Here are 14 crystals that contain calcium with their volume per atom, formation energy and density. Every value comes from a PBE calculation in SIESTA.

\begin{tabular}{lrrr}
\hline
crystal & volume per atom (Å³) & formation energy (eV/atom) & density (g/cm³) \\
\hline
CaZn9Co2 (P6/mmm) & 14.617 & -0.05 & 7.07 \\
BaCaW2S6 (P4/mmm) & 21.733 & -1.01 & 5.63 \\
CaAgAs (P-62m) & 22.004 & -0.83 & 5.61 \\
BaCaCu2O4 (Amm2) & 15.125 & -1.77 & 5.06 \\
Ca2AgSn (Amm2) & 28.132 & -0.49 & 4.53 \\
CaZn3O4 (Amm2) & 14.259 & -1.77 & 4.37 \\
CaMgZn2O4 (P-42m) & 13.628 & -2.07 & 3.95 \\
CaNiH3 (cubic perovskite) & 8.764 & -0.53 & 3.86 \\
Ca4Sb2O (I4/mmm) & 25.931 & -1.71 & 3.84 \\
BaCaFeH6 (F-43m) & 11.839 & -0.55 & 3.73 \\
Ba3CaP2O (P4/mmm) & 33.980 & -1.36 & 3.70 \\
CaAl2Ga2 (C2/m) & 21.075 & -0.30 & 3.68 \\
Ca3P4 (Fdd2) & 22.696 & -1.03 & 2.55 \\
CaH2 (Pnma) & 11.911 & -0.67 & 1.96 \\
\hline
\end{tabular}

The density spans from CaH2, at 1.96 g/cm³, to CaZn9Co2, at 7.07 g/cm³. In this table, volume per atom and density show no clear relation. The density is the mean atomic mass over the volume per atom. For masses in u and volumes in Å³, the factor 1.6605 converts the ratio to g/cm³. The mean density is 3.18 g/cm³ for the 3 crystals that contain hydrogen and 4.54 g/cm³ for all the others.